Listed here are 8 crystals that contain silicon with their mean nearest-neighbour distances. The values were calculated with PET-OMat-S, using UPET. The mean atomic mass requires no calculation beyond the formula itself.

```
crystal             mean atomic mass (u)  mean nearest-neighbour distance (Å)
HfNbSi4 (F222)                     63.96                                2.593
HfMnSi (Pnma)                      87.17                                2.494
Si5Ge2Sn3 (Cm)                     64.18                                2.475
HfV3Si4 (Pm)                       55.46                                2.465
HfCoPt2Si4 (Pm)                    92.49                                2.392
V4Ni4Si3Sn (P-43m)                 53.46                                2.375
Si4GeC3 (P6_3mc)                   27.63                                1.982
SnSiO4 (P6_3)                      35.13                                1.681
```

At one end of the range stands HfNbSi4, with a mean nearest-neighbour distance of 2.593 Å. At the other stands SnSiO4, with 1.681 Å. On the whole, the mean nearest-neighbour distance is larger where the mean atomic mass is higher. The tendency does not hold for HfCoPt2Si4 and HfNbSi4. With a mean atomic mass of 92.49 u, HfCoPt2Si4 exceeds HfNbSi4 (63.96 u), while its mean nearest-neighbour distance of 2.392 Å is smaller than the 2.593 Å of HfNbSi4.